Calculated maximum shift of a host atom and outward shift of the neighbours of point defects in crystals that contain indium

In the table below, 9 point defects in crystals that contain indium are listed together with their maximum shift of a host atom and outward shift of the neighbours, which were calculated with SevenNet-0 using SevenNet.

| crystal | crystal structure | defect | max. shift of a host atom (Å) | mean outward shift of neighbours (Å) |
|---|---|---|---|---|
| In2SbP | P-4m2 | Sb vacancy, cell of 31 atoms | 0.58 | -0.494 |
| GaIn2SbAs2 | P3m1 | Sb vacancy, cell of 23 atoms | 0.58 | -0.439 |
| Ga2In3As5 | Cm | Ga vacancy (site 2 of 2), cell of 29 atoms | 0.29 | -0.230 |
| In4AsP3 | R-3m | P-on-In antisite (next to 6 P), cell of 32 atoms | 0.35 | -0.060 |
| GaInAs2 | R3m | As-on-Ga antisite, cell of 28 atoms | 0.07 | 0.042 |
| In5As3P2 | R3m | As-on-P antisite (site 1 of 2), cell of 30 atoms | 0.07 | 0.072 |
| GaIn2Sb3 | P3m1 | In-on-Ga antisite, cell of 24 atoms | 0.14 | 0.112 |
| Lu3InN4 | C2/m | In vacancy, cell of 31 atoms | 0.16 | 0.146 |
| Ga2InN3 | P3m1 | In-on-Ga antisite (site 4 of 4), cell of 36 atoms | 0.18 | 0.162 |

For most entries, a larger maximum shift of a host atom is accompanied by a smaller outward shift of the neighbours. This does not hold for the In-on-Ga antisite in Ga2InN3 and the As-on-Ga antisite in GaInAs2. The maximum shift of a host atom of the In-on-Ga antisite in Ga2InN3 is larger (0.18 Å against 0.07 Å), but its outward shift of the neighbours is larger (0.162 Å against 0.042 Å). Taken together, the 3 crystals that contain antimony give a mean maximum shift of a host atom of 0.43 Å, the remaining ones a mean of 0.19 Å.